The values in the table below are the density of states near the Fermi level, formation energy and mean nearest-neighbour distance of 7 crystals of space group P6_3mc, calculated with BEEF-vdW using VASP.

\begin{tabular}{lrrr}
\hline
crystal & DOS within 0.2 eV of the Fermi level (states/eV per atom) & formation energy (eV/atom) & mean nearest-neighbour distance (Å) \\
\hline
TiTaAlC & 0.4 & -0.68 & 2.3165 \\
MoSiC2 & 0.4 & 0.26 & 1.9356 \\
WSiC2 & 0.4 & 0.28 & 1.9378 \\
TaSiC2 & 0.4 & 0.07 & 1.9670 \\
NbSiC2 & 0.5 & 0.10 & 1.9647 \\
TaAlMoC & 0.4 & -0.36 & 2.3022 \\
ZrTaAlC & 0.3 & -0.64 & 2.3902 \\
\hline
\end{tabular}

The mean nearest-neighbour distance tends to move opposite to the formation energy, in the sense that crystals whose formation energy is higher mostly have a smaller mean nearest-neighbour distance. Not every pair fits, though. WSiC2 has a formation energy of 0.28 eV/atom and MoSiC2 one of 0.26 eV/atom, so WSiC2 is the one with the higher formation energy, and still its mean nearest-neighbour distance of 1.9378 Å is larger than the 1.9356 Å of MoSiC2. The formation energy ranges from -0.68 eV/atom for TiTaAlC up to 0.28 eV/atom for WSiC2. If you separate out the 4 crystals that contain silicon, their mean formation energy is 0.18 eV/atom, against -0.56 eV/atom for the remaining ones.